Table 1 lists the density, band gap and mean nearest-neighbour distance of 11 crystals of three elements, calculated at the r2SCAN level with VASP.

```
crystal,structure,density (g/cm³),band gap (eV),mean nearest-neighbour distance (Å)
HfNbN2,C2/m,11.07,0.00,2.190
NbBiTe4,P2_1/m,7.15,0.00,2.862
TiMoGe,R3m,6.81,0.00,2.578
BaZrN2,R-3m,6.69,0.00,2.419
ScIn2N3,P3m1,5.75,1.01,2.134
Si3Ge2Sn3,Cm,4.67,0.00,2.515
MnSiO3,R-3,4.60,3.59,1.831
Al3InN4,Amm2,4.49,2.44,1.917
SrAsH,R3m,4.04,0.99,1.947
Na4HgP2,R-3m,3.25,1.25,2.685
TiGeO4,P312,2.42,4.46,1.752
```

Across the table, band gap and density broadly move in opposite directions. For MnSiO3 and SrAsH, the trend does not hold: the band gap is 3.59 eV for MnSiO3 and 0.99 eV for SrAsH, whereas the density is 4.60 g/cm³ and 4.04 g/cm³, respectively, so the density of MnSiO3 is higher.